Computed density, formation energy and volume per atom for crystals of the Cu3Au type that contain copper

For 7 crystals of the Cu3Au type that contain copper, the density, formation energy and volume per atom given below were obtained from r2SCAN+SOC calculations carried out in the unnamed code. Of the quantities in the table, the mean atomic mass alone is fixed by the formula and is not a calculated result.

| crystal | mean atomic mass (u) | density (g/cm³) | formation energy (eV/atom) | volume per atom (Å³) |
|---|---|---|---|---|
| AlCu3 | 54.4 | 7.48 | −0.1897 | 12.08 |
| Cu3Ge | 65.8 | 8.84 | 0.0308 | 12.37 |
| Cu3As | 66.4 | 8.66 | 0.0415 | 12.73 |
| Cu3Pd | 74.3 | 9.96 | −0.1018 | 12.38 |
| Cu3Pt | 96.4 | 12.83 | −0.1477 | 12.48 |
| CuAg3 | 96.8 | 10.14 | 0.0867 | 15.86 |
| Cu3Au | 96.9 | 12.41 | −0.0539 | 12.96 |

- No crystal in the table exceeds the volume per atom of CuAg3 (15.86 Å³), and none falls below that of AlCu3 (12.08 Å³).
- A higher mean atomic mass is, for most entries, accompanied by a larger volume per atom.
- Compared with Cu3As, Cu3Pd combines a higher mean atomic mass (74.3 u versus 66.4 u) with a smaller volume per atom (12.38 Å³ versus 12.73 Å³), contrary to the tendency stated above.
- For Cu3Pt and CuAg3, the mean atomic mass is almost the same (96.4 u versus 96.8 u), whereas the volume per atom differs clearly (12.48 Å³ versus 15.86 Å³).